Maximum atomic spin moments for crystals that contain hafnium

Using the unnamed code with HSEsol, we calculated the maximum atomic spin moments of 12 crystals that contain hafnium, and the results are collected in the table. Before the calculations, each structure was relaxed with PBE. The mean atomic mass needs no calculation beyond the formula itself. Some of these crystals exist only on paper. Calculations of this kind cannot show whether all of them can be made.

```json
[
  {"crystal": "BaHfFe2O6", "structure": "P4/mmm", "max. spin moment of an atom (μB)": 3.90, "mean atomic mass (u)": 52.4},
  {"crystal": "Hf2TiCrN4", "structure": "P2/m", "max. spin moment of an atom (μB)": 2.27, "mean atomic mass (u)": 64.1},
  {"crystal": "Hf2TiVN4", "structure": "P2/m", "max. spin moment of an atom (μB)": 1.80, "mean atomic mass (u)": 64.0},
  {"crystal": "Sr2HfFeO6", "structure": "Fm-3m", "max. spin moment of an atom (μB)": 1.73, "mean atomic mass (u)": 50.6},
  {"crystal": "Sr2HfRuO6", "structure": "P4/mmm", "max. spin moment of an atom (μB)": 1.24, "mean atomic mass (u)": 55.1},
  {"crystal": "Ca2HfRuO6", "structure": "C2/m", "max. spin moment of an atom (μB)": 1.22, "mean atomic mass (u)": 45.6},
  {"crystal": "Sr2HfRuO6", "structure": "C2/m", "max. spin moment of an atom (μB)": 1.21, "mean atomic mass (u)": 55.1},
  {"crystal": "HfRuPb2O6", "structure": "C2/m", "max. spin moment of an atom (μB)": 1.19, "mean atomic mass (u)": 79.0},
  {"crystal": "BaSrHfRuO6", "structure": "F-43m", "max. spin moment of an atom (μB)": 1.18, "mean atomic mass (u)": 60.1},
  {"crystal": "HfRuSn2O6", "structure": "C2/m", "max. spin moment of an atom (μB)": 1.14, "mean atomic mass (u)": 61.3},
  {"crystal": "HfTiTaNbO8", "structure": "P-1", "max. spin moment of an atom (μB)": 0.69, "mean atomic mass (u)": 52.4},
  {"crystal": "Hf2TiNbO8", "structure": "C2/m", "max. spin moment of an atom (μB)": 0.66, "mean atomic mass (u)": 52.1}
]
```

Between mean atomic mass and maximum atomic spin moment, the table shows no evident link. At 3.90 μB, the maximum atomic spin moment of BaHfFe2O6 is the largest listed. Hf2TiNbO8 sits at the other end with 0.66 μB. Close in mean atomic mass, at 52.4 u and 52.1 u, the crystals BaHfFe2O6 and Hf2TiNbO8 still differ markedly in maximum atomic spin moment, with 3.90 μB and 0.66 μB.